Calculated density, mean nearest-neighbour distance and formation energy of crystals that contain aluminium

The table lists density, mean nearest-neighbour distance and formation energy for 14 crystals that contain aluminium, calculated with SevenNet-l3i5 in SevenNet.

```
crystal                density (g/cm³)  mean nearest-neighbour distance (Å)  formation energy (eV/atom)
Sc2AlGaO6 (R3)                   4.402                                1.973                       −2.93
Sc2TiAlO6 (Fm-3m)                4.092                                2.011                       −2.76
Al2SnO5 (Pnma)                   4.331                                1.821                       −2.38
YSc2AlN4 (R3m)                   4.709                                2.222                       −1.60
Al2BiSe4 (P4/nnc)                4.787                                2.508                       −0.75
Ti3NbAl2C2 (P-6m2)               4.600                                2.315                       −0.73
YAlGa (Cmcm)                     4.909                                2.828                       −0.58
Al2Ga3As3P2 (R3m)                4.072                                2.428                       −0.46
SrAl2In2 (Imm2)                  4.770                                2.897                       −0.24
LiAlSi (half-Heusler)            1.968                                2.571                       −0.22
LiAl (Fd-3m)                     1.760                                2.750                       −0.20
AlCu7 (P-6m2)                    8.065                                2.573                       −0.10
AlAg3 (Fm-3m)                    8.431                                2.820                       −0.04
MgAl2 (CdI2 type)                2.335                                2.873                        0.03
```

Crystals whose mean nearest-neighbour distance is larger tend to have a higher formation energy as well. Compared with LiAlSi, YAlGa has a larger mean nearest-neighbour distance (2.828 Å, 2.571 Å) and still a lower formation energy (−0.58 eV/atom, −0.22 eV/atom). The largest mean nearest-neighbour distance belongs to SrAl2In2 (2.897 Å), the smallest to Al2SnO5 (1.821 Å).